Formation energy, density and mean nearest-neighbour distance of crystals of two elements

The formation energy, density and mean nearest-neighbour distance shown for these 13 crystals of two elements come from PET-OMat-S calculations run in UPET 0.3.1. The mean atomic mass is derived from the formula alone.

\begin{tabular}{lrrrrr}
\hline
crystal & structure & formation energy (eV/atom) & mean atomic mass (u) & density (g/cm³) & mean nearest-neighbour distance (Å) \\
\hline
Mn4H5 & P-42m & 0.04 & 24.98 & 5.447 & 1.775 \\
Si5C3 & P3m1 & 0.56 & 22.06 & 3.031 & 1.893 \\
Cr4N3 & I4/mmm & -0.41 & 35.71 & 6.465 & 1.998 \\
Sb3N5 & Imm2 & 0.70 & 54.41 & 6.471 & 2.045 \\
AlCu & C2/m & -0.21 & 45.26 & 5.381 & 2.464 \\
Fe2Ru & Fmmm & 0.17 & 70.92 & 9.237 & 2.483 \\
Co3Rh & P-6m2 & 0.04 & 69.93 & 9.804 & 2.490 \\
BeAu & P2\_13 & -0.19 & 102.99 & 13.155 & 2.490 \\
TaCo2 & P6\_3/mmc & -0.22 & 99.61 & 13.082 & 2.496 \\
Li9Si4 & P6\_3/mmc & -0.25 & 13.45 & 1.500 & 2.525 \\
IrMo & Pmma & -0.34 & 144.09 & 15.996 & 2.726 \\
GePb7 & P-43m & 0.29 & 190.38 & 7.764 & 2.893 \\
TiIn & P4/mmm & -0.16 & 81.34 & 7.027 & 3.001 \\
\hline
\end{tabular}

Of the crystals listed, TiIn has the largest mean nearest-neighbour distance, at 3.001 Å, and Mn4H5 the smallest, at 1.775 Å. Crystals with a larger mean nearest-neighbour distance tend to have a higher mean atomic mass, though not in every case. Li9Si4 has a larger mean nearest-neighbour distance than Sb3N5 (2.525 Å against 2.045 Å). Its mean atomic mass, at 13.45 u, is nevertheless lower than the 54.41 u of Sb3N5. The mean nearest-neighbour distance hardly separates TaCo2 from Li9Si4 (2.496 Å against 2.525 Å), while the mean atomic mass does (99.61 u against 13.45 u).